Maximum shift of a host atom and outward shift of the neighbours in point defects in crystals that contain silicon

The following table contains the maximum shift of a host atom and outward shift of the neighbours of 7 point defects in crystals that contain silicon. None of the values are measured. They were obtained from calculations with r2SCAN in VASP.

| crystal | crystal structure | defect | max. shift of a host atom (Å) | mean outward shift of neighbours (Å) |
|---|---|---|---|---|
| Mg2Si | antifluorite | Mg vacancy, cell of 23 atoms | 0.13 | 0.050 |
| V3Si | Pm-3n | Si-on-V antisite, cell of 32 atoms | 0.09 | 0.024 |
| HfPtSi | Pnma | Pt vacancy, cell of 23 atoms | 0.12 | −0.043 |
| SiC | Imm2 | C vacancy (site 2 of 3), cell of 29 atoms | 0.90 | −0.277 |
| MnSi | P2_13 | Mn vacancy, cell of 31 atoms | 0.20 | −0.049 |
| W3Si5Ge | Fmm2 | Ge-on-W antisite (next to 3 Ge and 7 Si), cell of 27 atoms | 0.08 | 0.056 |
| Ti2Ag2SiGe | Pmn2_1 | Ti vacancy (7-fold site), cell of 23 atoms | 0.13 | −0.029 |

As a rule, though not without exceptions, the crystals whose outward shift of the neighbours is larger are those whose maximum shift of a host atom is smaller. A case that does not fit is that of the Mg vacancy in Mg2Si and the Pt vacancy in HfPtSi. The outward shift of the neighbours is 0.050 Å for the Mg vacancy in Mg2Si and −0.043 Å for the Pt vacancy in HfPtSi, and the maximum shift of a host atom is 0.13 Å and 0.12 Å, so the crystal with the larger outward shift of the neighbours here has the larger maximum shift of a host atom. Among the crystals in the table, the C vacancy in SiC has the largest maximum shift of a host atom, at 0.90 Å, and the Ge-on-W antisite in W3Si5Ge the smallest, at 0.08 Å.